We calculated work function, surface energy and mean nearest-neighbour distance for 10 films with (110) faces with PBEsol in the unnamed code, and the results are collected in the table below.

| crystal | crystal structure | film | work function (eV) | surface energy (J/m²) | mean nearest-neighbour distance (Å) |
|---|---|---|---|---|---|
| PtSi(110) | Pnma | 9.1 Å | 4.85 | 1.676 | 2.368 |
| MnFe3(110) | P4/mmm | 7.8 Å | 4.99 | 3.051 | 2.383 |
| RuO2(110) | rutile | 6.3 Å | 5.57 | 1.346 | 1.906 |
| Nb8Sn(110) | I4/mmm | 13.9 Å | 4.65 | 2.723 | 2.777 |
| BaB6(110) | Pm-3m | 12.0 Å | 4.65 | 2.833 | 1.897 |
| TiSi(110) | Pnma | 6.3 Å | 4.07 | 2.114 | 2.421 |
| Al5Co2NiIr2(110) | P2/m | 7.9 Å | 4.48 | 2.795 | 2.422 |
| Ta2CN(110) | Cmc2_1 | 12.4 Å | 3.11 | 3.083 | 2.162 |
| Fe(110) | bcc | 7.9 Å | 4.98 | 2.962 | 2.396 |
| TiAlCoRu(110) | F-43m | 6.3 Å | 4.58 | 2.715 | 2.470 |

We could not find any clear link between work function and surface energy in these results. The highest surface energy in the table belongs to Ta2CN(110), at 3.083 J/m², and the lowest to RuO2(110), at 1.346 J/m².